The table below lists the ionisation energy and minimum direct gap of 7 films that contain carbon. All values were calculated with optB88-vdW in CP2K. Before these calculations, the structures were relaxed with a different method, PBEsol.

| crystal | crystal structure | film | ionisation energy (eV) | minimum direct gap (eV) |
|---|---|---|---|---|
| K4C4S3N4O(010) | – | 13 Å, O at the surface | 5.86 | 4.2 |
| Li2CO3(001) | C2/c | 5.6 Å | 6.44 | 5.2 |
| K4SeC4S3N4(010) | – | 13 Å, Se at the surface | 6.03 | 4.0 |
| SnC(11-20) | wurtzite | 7.1 Å, H-capped | 5.03 | 3.2 |
| KCSN(010) | – | 13 Å, S at the surface | 6.13 | 4.2 |
| Si2GeC(010) | Cm | 3.4 Å | 4.89 | 1.0 |
| K4TeC4S3N4(010) | – | 13 Å, Te at the surface | 5.64 | 3.6 |

Looking at the ionisation energy column, the largest value is 6.44 eV for Li2CO3(001) and the smallest is 4.89 eV for Si2GeC(010). The minimum direct gap and the ionisation energy tend to go together in this table: a larger minimum direct gap usually comes with a higher ionisation energy. The trend does not hold for K4C4S3N4O(010) and K4SeC4S3N4(010). The minimum direct gap is 4.2 eV for K4C4S3N4O(010) and 4.0 eV for K4SeC4S3N4(010), while the ionisation energy is 5.86 eV and 6.03 eV respectively, so the ionisation energy of K4C4S3N4O(010) is lower.